The table lists volume per atom and density of states near the Fermi level for 7 crystals of space group R-3m, calculated with optB86b-vdW in VASP. The formula alone fixes the mean atomic mass, so no calculation enters that column.

```
crystal,mean atomic mass (u),volume per atom (Å³),DOS within 0.2 eV of the Fermi level (states/eV per atom)
ZrTaC2,74.0,11.947,0.29
ZrNbC2,52.0,12.065,0.33
Ni4SiGe,55.9,12.838,0.40
ZrVC2,41.5,10.847,0.46
Nb2W3,147.5,16.595,0.47
InSb,118.3,28.380,0.65
Re2W3,184.8,15.453,0.71
```

The density of states near the Fermi level ranges from 0.29 states/eV per atom for ZrTaC2 to 0.71 states/eV per atom for Re2W3. As a rule, where the volume per atom is larger, the density of states near the Fermi level is higher too. Compare ZrNbC2 with ZrVC2: the volume per atom of ZrNbC2 is larger at 12.065 Å³ (against 10.847 Å³), but its density of states near the Fermi level of 0.33 states/eV per atom is lower than the 0.46 states/eV per atom of ZrVC2.